**Distance to the site's neighbours and maximum gap near the Fermi level across a set of point defects in crystals that contain cadmium**

In the following table, 10 point defects in crystals that contain cadmium are compared by their distance to the site's neighbours and maximum gap near the Fermi level. These values come from calculations with PBE in the unnamed code.

```
crystal	crystal structure	defect	mean distance to neighbours (Å)	max. gap near the Fermi level (eV)
Zn2CdSe3	P3m1	Ga-doped, cell of 36 atoms	2.58	0.5
CdS	I-4m2	6.25% Mn, +2% biaxial strain in the (001) plane	2.44	0.6
ZnCdTe2	R3m	14.3% Al	2.68	0.7
ZrCdSeC	P3m1	Ta-doped, cell of 36 atoms	1.88	0.7
ZnCdSeS	P3m1	11.1% Sb	2.76	0.8
MgZnCd2S2O2	Amm2	Cl-doped, cell of 32 atoms	2.45	1.1
BeCdTeSe	P3m1	Br-doped, cell of 36 atoms	2.82	1.2
ZnCd2S3	Imm2	I-doped, cell of 30 atoms	2.95	1.2
NbVZnCdO7	P1	Al-doped, cell of 44 atoms	2.07	2.4
CdSnF6	R-3	Bi-doped, +3% biaxial strain in the (0001) plane, cell of 32 atoms	2.16	2.5
```

Knowing the distance to the site's neighbours of a crystal here does not say much about its maximum gap near the Fermi level. The distance to the site's neighbours ranges from 1.88 Å for Ta-doped ZrCdSeC up to 2.95 Å for I-doped ZnCd2S3.